## Table of crystals that contain nitrogen with their elastic constant C13, density and maximum zone-centre phonon frequency without LO shift

Calculations with PET-MAD-S 1.6, run in UPET, provide the elastic constant C13, density and maximum zone-centre phonon frequency without LO shift of the 12 crystals that contain nitrogen in the table below.

```
crystal	C13 (GPa)	density (g/cm³)	max. phonon at Γ, no LO shift (cm⁻¹)
La2TiS2N2 (P-6m2)	26.65	5.19	486.71
Ti3Nb2N5 (R-3m)	202.79	6.61	572.00
AlGa4BN6 (P3m1)	99.70	5.37	1122.39
ScInN2 (I4_1/amd)	135.21	6.53	506.80
ZrTi2Ta2N5 (R3m)	191.00	9.75	578.53
Y2Sc2Al3N7 (R-3m)	74.12	4.86	723.03
Zr2HfNb2N5 (R3m)	169.15	8.87	530.89
Na2IN (P-6m2)	5.19	3.10	1458.11
Zr2HfTi2N5 (I4/mmm)	92.07	7.84	591.68
YAl4InN6 (P3m1)	106.27	4.40	846.28
Zr2Mo3N5 (P-6m2)	115.73	8.18	604.16
KLi2BN2 (I4/mmm)	35.30	2.18	1708.24
```

As a rule, the density is higher where the elastic constant C13 is higher. Ti3Nb2N5 runs against this tendency: its elastic constant C13 is higher than that of Zr2HfNb2N5 (202.79 GPa against 169.15 GPa), yet its density is lower (6.61 g/cm³ against 8.87 g/cm³). Compare ScInN2 with Zr2HfTi2N5 as well. Here the higher elastic constant C13 belongs to ScInN2 (135.21 GPa, while Zr2HfTi2N5 has 92.07 GPa), and still ScInN2 shows a lower density, namely 6.53 g/cm³ against 7.84 g/cm³.